On the maximum zone-centre phonon frequency without LO shift, band gap, minimum optical phonon frequency and formation energy of crystals that contain germanium

For 14 crystals that contain germanium, the maximum zone-centre phonon frequency without LO shift, band gap, minimum optical phonon frequency and formation energy were calculated in VASP 6.6.1 with PBE, and the table collects the results.

```
crystal,structure,"max. phonon at Γ, no LO shift (cm⁻¹)",band gap (eV),min. optical phonon at Γ (cm⁻¹),formation energy (eV/atom)
Sc2TiGeO7,Cm,908,4.0,121.16,-2.93
TiGe2SnO6,Pmm2,846,1.7,-138.53,-1.68
SiGe5N8,F-43m,826,1.9,140.34,-0.06
ZrGe2SnO6,P4/mmm,819,1.5,-254.49,-1.55
MgGe2TeO6,Fm-3m,810,2.0,-241.61,-1.14
LaTiAlGeO6,F-43m,809,2.5,-198.70,-2.67
TiGe2SnO6,Amm2,713,1.4,-194.94,-1.71
SrGeN2,P4/nmm,712,0.0,106.66,-0.36
Si9Ge,I-4,495,0.6,149.11,0.01
Co4Si3Ge,R3,410,0.0,172.04,-0.49
Sc3AlGe,Pm-3m,374,0.0,-31.11,-0.14
Ge7Pb,Amm2,255,0.0,38.50,0.11
MnCoNiGe,F-43m,251,0.0,184.36,-0.21
GeSnTeSe,R3m,165,0.4,58.79,-0.25
```

As a tendency, crystals with a larger band gap also showed a higher maximum zone-centre phonon frequency without LO shift. A counterexample was LaTiAlGeO6 compared with TiGe2SnO6 (Pmm2). Its band gap of 2.5 eV exceeded the 1.7 eV of TiGe2SnO6 (Pmm2), but its maximum zone-centre phonon frequency without LO shift of 809 cm⁻¹ was lower than the 846 cm⁻¹ of TiGe2SnO6 (Pmm2). Where the table showed a negative phonon frequency, this stood for an imaginary frequency, and the structure was therefore not stable in this form.